Point defects in crystals that contain rubidium: calculated change in volume per atom and distance to the site's neighbours

For 9 point defects in crystals that contain rubidium, the table reports the change in volume per atom and distance to the site's neighbours. All entries come from PET-OMat-S+D3(BJ) calculations that we run in UPET.

| crystal | crystal structure | defect | change in volume (%) | mean distance to neighbours (Å) |
|---|---|---|---|---|
| RbLi2H3 | P-3m1 | Cd-doped, cell of 24 atoms | 1.4 | 2.12 |
| Rb2SnBr6 | Fm-3m | In-doped, cell of 36 atoms | 0.0 | 2.70 |
| RbNaH2O2 | Pm | Ag-doped, cell of 36 atoms | -4.2 | 2.20 |
| RbNaHI | P4mm | 12.5% Te | 0.2 | 3.04 |
| RbCl | Cmmm | 25% Ba, −1.2% biaxial strain in the (110) plane | 0.0 | 3.37 |
| RbCdF3 | cubic perovskite | Sr-doped, cell of 40 atoms | -0.4 | 2.89 |
| RbAu | CsCl type | Cd-doped, cell of 32 atoms | 1.2 | 3.68 |
| CsRbSiAs2 | Ima2 | Sn-doped, cell of 30 atoms | 2.3 | 2.62 |
| RbBr | P4/mmm | 12.5% Se, +1% biaxial strain in the (001) plane | 1.0 | 3.53 |

We find no clear trend linking the change in volume per atom to the distance to the site's neighbours across these crystals. Of all entries, Cd-doped RbAu shows the largest distance to the site's neighbours, at 3.68 Å, while Cd-doped RbLi2H3 shows the smallest distance to the site's neighbours, at 2.12 Å.